Crystals that contain indium: densities

For 8 crystals that contain indium, the densities were calculated with PET-OMAD-S. The calculations were run in UPET, and the results are collected in the table. The mean atomic mass is derived from the formula of each crystal rather than calculated.

```
crystal     structure  mean atomic mass (u)  density (g/cm³)
GaIn3Te4         I422                 115.6            6.523
Y3InN4          Pm-3m                  54.7            6.500
Ga2In2As3N       Fmm2                  76.0            5.805
In5Sb4P           R3m                 109.2            5.555
LiYInP2          Pmmm                  54.5            4.865
Al3InSb4         Pmm2                  85.4            4.670
AlGa6InP8          Pm                  50.5            4.035
Al3InAs2P2       P3m1                  50.9            3.704
```

For GaIn3Te4, a density of 6.523 g/cm³ is calculated, which is the highest in the table. The lowest density is that of Al3InAs2P2, 3.704 g/cm³. In general, the mean atomic mass is higher where the density is higher. An exception is found for Y3InN4 and In5Sb4P: the density of Y3InN4 is higher (6.500 g/cm³ against 5.555 g/cm³), yet its mean atomic mass is lower (54.7 u against 109.2 u). Why In5Sb4P is the less dense of the two, despite its heavier atoms, is explained by the room they occupy. Its volume per atom is 32.644 Å³, compared with 13.973 Å³ for Y3InN4. Density is mean atomic mass over volume per atom, so the volume difference decides the result. GaIn3Te4 and Y3InN4 are almost alike in density (6.523 g/cm³, 6.500 g/cm³) but clearly apart in mean atomic mass (115.6 u, 54.7 u). The 3 crystals that contain aluminium have a mean density of 4.136 g/cm³, the others one of 5.850 g/cm³.